Films with (11-20) faces that contain selenium compared by electron affinity, ionisation energy and band gap

For 13 films with (11-20) faces that contain selenium, we calculated the electron affinity, ionisation energy and band gap with HSE06, using VASP. The results are collected in the table that follows. Before these calculations, each structure was relaxed with another method, PBEsol.

| crystal | crystal structure | film | electron affinity (eV) | ionisation energy (eV) | band gap (eV) |
|---|---|---|---|---|---|
| ZnHgSe2(11-20) | P3m1 | 8.3 Å | 4.067 | 6.2 | 2.12 |
| Zn2Hg2SeS3(11-20) | – | 8 Å, Se at the surface | 3.958 | 6.3 | 2.38 |
| Cd2HgSeS2(11-20) | P3m1 | 6.3 Å | 3.921 | 6.2 | 2.28 |
| Ge3TeSeS(11-20) | P3m1 | 7.9 Å | 3.884 | 5.0 | 1.11 |
| SnPbSeS(11-20) | R3m | 6.3 Å | 3.814 | 4.4 | 0.62 |
| CdHg2Se3(11-20) | P3m1 | 4.3 Å | 3.774 | 5.9 | 2.16 |
| Zn2CdSe2S(11-20) | P3m1 | 10.1 Å | 3.610 | 6.4 | 2.79 |
| MgCdSeS(11-20) | R3m | 6.2 Å | 3.375 | 6.6 | 3.23 |
| Sn2PbSe3(11-20) | P-3m1 | 4.2 Å | 3.298 | 5.1 | 1.76 |
| Zn3SeS2(11-20) | P3m1 | 7.7 Å | 3.130 | 6.6 | 3.46 |
| MgZnSe2(11-20) | P3m1 | 6.1 Å | 3.060 | 6.6 | 3.53 |
| YInTeSe(11-20) | R3m | 8.4 Å | 2.987 | 4.3 | 1.31 |
| Zn2CdTe2Se(11-20) | P3m1 | 4.3 Å | 2.910 | 6.1 | 3.14 |

Of all the crystals in the table, MgZnSe2(11-20) has the largest band gap, at 3.53 eV, and SnPbSeS(11-20) has the smallest, at 0.62 eV. There is a general tendency in the table for a larger band gap to go along with a higher ionisation energy. The tendency does not hold everywhere. Compared with Zn2Hg2SeS3(11-20), Zn2CdTe2Se(11-20) has a larger band gap (3.14 eV against 2.38 eV) but a lower ionisation energy (6.1 eV against 6.3 eV).